**Computed minimum direct gaps for crystals of space group R3m**

For this table we took 13 crystals of space group R3m and ran revPBE+D3(BJ) calculations in Quantum ESPRESSO to get their minimum direct gaps. The structures we used had already been relaxed with PBE, a different method from the one used here. We did not compute the mean atomic mass. We just read it off the chemical formula.

| crystal | mean atomic mass (u) | minimum direct gap (eV) |
|---|---|---|
| SiC | 20.05 | 3.13 |
| GaAlP2 | 39.66 | 1.83 |
| NaPSeS | 41.25 | 1.21 |
| AlInCdO4 | 45.46 | 1.17 |
| NaAsSeS | 52.24 | 1.61 |
| GaAlAs2 | 61.64 | 0.75 |
| Al3Ga4As7 | 63.16 | 0.68 |
| NaSbSeS | 63.95 | 1.19 |
| GaBSbAs | 69.30 | 0.78 |
| Zn4CdSe4S | 72.19 | 0.85 |
| GaAlSb2 | 85.06 | 0.22 |
| NaBiSeS | 85.75 | 1.54 |
| Mg2Zn2HgTe5 | 101.80 | 0.58 |

- As a tendency rather than a strict rule, the crystals with the larger minimum direct gaps had the lower mean atomic masses.
- One exception was NaBiSeS against GaAlAs2. NaBiSeS had the larger minimum direct gap (1.54 eV against 0.75 eV), yet its mean atomic mass was higher, 85.75 u against 61.64 u.
- Along NaPSeS 1.21 eV, NaAsSeS 1.61 eV, NaSbSeS 1.19 eV, NaBiSeS 1.54 eV, where one element moved down a group, the minimum direct gap changed direction along the way.